## Table of volume per atom and band gap for crystals that contain sulfur

This entry gives the calculated volume per atom and band gap for 15 crystals that contain sulfur, obtained with HISS+SOC in the unnamed code.

```
crystal,structure,volume per atom (Å³),band gap (eV)
GeSeS,P4/mbm,20.68,0.00
SnSeS,P4/mbm,23.98,0.00
SiSeS,P4/mbm,19.35,0.00
PbSeS,P4/mbm,25.09,0.25
SnS2,Pbcn,21.61,0.40
TiS2,Pca2_1,17.02,1.37
BaW2S6,C2/m,24.93,1.58
SrPtS2O,Cmcm,19.64,1.90
ZrS2,Pca2_1,19.93,2.10
HfS2,Pca2_1,19.64,2.34
GaCuS2,I-42d,18.68,2.88
Li2Ga2Se3S,C2,22.16,3.86
LiGaSeS,I2_12_12_1,21.29,4.19
Li2Ga2SeS3,C2,20.50,4.49
LiGaS2,I-42d,19.71,4.86
```

- In the series TiS2 1.37 eV, ZrS2 2.10 eV, HfS2 2.34 eV, one element moves down its group of the periodic table, and the band gap rises at each step.
- No clear pattern connects the band gaps in this table with the volumes per atom.
- A mean band gap of 4.35 eV holds for the 4 crystals that contain lithium, against 1.17 eV for the rest.